# Crystals of space group Fm-3m: calculated density of states near the Fermi level and Fermi velocity

Calculations with PBEsol in SIESTA yielded the density of states near the Fermi level and Fermi velocity of 8 crystals of space group Fm-3m, which are listed below. These calculations were performed on structures relaxed earlier with PBE. The mean atomic mass is not a calculated quantity but follows directly from the chemical formula.

| crystal | DOS within 0.2 eV of the Fermi level (states/eV per atom) | mean Fermi velocity (×10⁵ m/s) | mean atomic mass (u) |
|---|---|---|---|
| Ga3Au | 0.3 | 11.10 | 101.53 |
| Ni3Pt | 1.8 | 2.12 | 92.79 |
| Ni3Sb | 0.7 | 4.91 | 74.46 |
| Ni3Pd | 1.8 | 2.13 | 70.62 |
| Li3Au | 0.3 | 7.28 | 54.45 |
| AlCu3 | 0.3 | 11.89 | 54.41 |
| AlFe3 | 0.9 | 2.61 | 48.63 |
| Mn3Al | 1.5 | 1.61 | 47.95 |

Averaged over the 3 crystals that contain nickel, the density of states near the Fermi level is 1.4 states/eV per atom, and over the others 0.7 states/eV per atom. As a rule, though not without exceptions, crystals whose density of states near the Fermi level is higher have a lower Fermi velocity. One departure from the trend involves Ni3Pd and Mn3Al: Ni3Pd has the higher density of states near the Fermi level of the two (1.8 states/eV per atom versus 1.5 states/eV per atom) but the higher Fermi velocity (2.13 ×10⁵ m/s versus 1.61 ×10⁵ m/s).